### Calculated band gap, surface energy and electron affinity for films that contain selenium

Below are 10 films that contain selenium. For each, the table gives band gap, surface energy and electron affinity, calculated with PBEsol in GPAW.

```
crystal,crystal structure,film,band gap (eV),surface energy (J/m²),electron affinity (eV)
BiSbTe2Se(010),Cm,4.2 Å,1.159,0.3,3.67
Sn2Sb2Te4Se(010),Cm,12.2 Å,0.308,0.2,4.10
Hg2SeS(010),Cm,8.5 Å,0.934,0.2,4.63
Zn2HgSe3(100),Imm2,6.1 Å,1.429,0.4,4.14
Zn2CdSeS2(100),I-4m2,5.9 Å,1.839,0.5,3.87
Zn2HgSeS2(100),Imm2,3.9 Å,2.016,0.3,3.80
Pb4Se3S(110),P4/mmm,15.1 Å,0.554,0.3,3.86
ZnSe(110),zinc blende,17.9 Å,1.565,0.4,4.08
Ge2SnSe3(010),Cm,4.0 Å,1.030,0.2,3.88
ZnHgSe2(100),Pna2_1,7.2 Å,1.085,0.3,4.44
```

Surface energy and band gap tend to move together. Where the surface energy is higher, the band gap is mostly larger. Zn2HgSe3(100) goes against this. Its surface energy is higher than that of Zn2HgSeS2(100), 0.4 J/m² against 0.3 J/m². Yet its band gap is smaller: 1.429 eV against 2.016 eV. Look also at Pb4Se3S(110) and Ge2SnSe3(010). With 0.3 J/m², Pb4Se3S(110) has the higher surface energy of the two, while Ge2SnSe3(010) has 0.2 J/m². In band gap, though, Pb4Se3S(110) comes out smaller, with 0.554 eV against 1.030 eV for Ge2SnSe3(010). Of the crystals listed, 5 contain zinc. On average their band gap is 1.587 eV, against 0.797 eV for the rest. Zn2HgSeS2(100) has the largest band gap in the table, at 2.016 eV. Sn2Sb2Te4Se(010) has the smallest band gap, at 0.308 eV.